# Electron affinity, ionisation energy and minimum direct gap in a set of films that contain chlorine

This table collects PBE results for the electron affinity, ionisation energy and minimum direct gap of 7 films that contain chlorine. I performed the calculations with CP2K. Before these calculations, I relaxed the crystal structures with a different method, LDA.

```
crystal           crystal structure                     film  electron affinity (eV)  ionisation energy (eV)  minimum direct gap (eV)
CaMoS2Cl(100)                 I-4m2                    7.6 Å                     4.9                     5.1                      0.2
Li5Br2Cl3(11-20)               R-3m                    5.4 Å                     1.9                     6.1                      4.3
Cs2TiIBrCl4(100)               I4mm                    3.7 Å                     4.6                     6.2                      1.6
Cs2GeCl6(111)                     –  11 Å, Cs at the surface                     4.2                     6.5                      2.3
CsCuGeCl6(111)                    –  11 Å, Cu at the surface                     6.6                     6.7                      0.2
CsAgGeCl6(111)                    –  11 Å, Ag at the surface                     5.7                     7.3                      1.6
CsLiGeCl6(111)                    –  11 Å, Li at the surface                     5.8                     7.7                      1.9
```

Crystals with a larger minimum direct gap tend to have a smaller electron affinity. Compare CsLiGeCl6(111) and CaMoS2Cl(100). The minimum direct gap of CsLiGeCl6(111) is larger (1.9 eV against 0.2 eV), but its electron affinity is larger (5.8 eV against 4.9 eV), contrary to the tendency.